### Density of states near the Fermi level, distance to the site's neighbours and change in volume per atom across point defects in crystals that contain sulfur

This brief covers 7 point defects in crystals that contain sulfur. For each, it gives density of states near the Fermi level, distance to the site's neighbours and change in volume per atom. The values come from r2SCAN calculations run in the unnamed plane-wave code.

```
crystal     crystal structure                      defect  DOS within 0.4 eV of the Fermi level (states/eV per atom)  mean distance to neighbours (Å)  change in volume (%)
PaSO             half-Heusler  As-doped, cell of 24 atoms                                                      1.400                           2.7370                 2.090
Co2CuS4                spinel  Ga-doped, cell of 28 atoms                                                      0.283                           2.2868                 1.676
TiS                 NiAs type                    6.25% Se                                                      0.619                           2.5544                 1.015
Ir3S8                     R-3   P-doped, cell of 33 atoms                                                      0.085                           2.3085                -0.513
Cd3SeS2                 P-3m1                      25% Bi                                                      0.113                           3.1510                 6.791
Zr2CS                P6_3/mmc  Cl-doped, cell of 32 atoms                                                      0.251                           2.7550                 0.345
SnSb2Te2S2               R-3m                    14.3% Ag                                                      0.312                           2.8156                -1.258
```

Knowing the distance to the site's neighbours of a crystal here says little about its change in volume per atom.